**Crystals that contain cobalt: formation energy and net spin moment per atom**

Using VASP with PBE, we calculated the formation energy and net spin moment per atom for 10 crystals that contain cobalt. The table shows what came out.

```
crystal,formation energy (eV/atom),net moment per atom (μB)
LuMnCoSi2 (I-4m2),-0.68,0.38
Co2Cu2RhB2 (Pbam),-0.08,0.00
LuCoSi2 (Immm),-0.73,0.00
Na2CrCoO4 (P-3m1),-1.61,0.38
Ti3Co5B2 (P4/mbm),-0.56,0.00
LuYCo8B8 (P-4m2),-0.52,0.00
Fe4Co3Pd (Cmmm),-0.01,2.12
CoCu6Pt (P-6m2),0.05,0.19
Zr2Co21B6 (Fm-3m),-0.28,0.68
CaBe3Co (Cmcm),0.21,0.00
```

CaBe3Co has the highest formation energy here, 0.21 eV/atom, while Na2CrCoO4 has the lowest formation energy, -1.61 eV/atom. Sorting by formation energy leaves the net spin moment per atom without a clear pattern. Calculations of this kind do not show whether all of these crystals can actually be made, and some of them exist only on paper.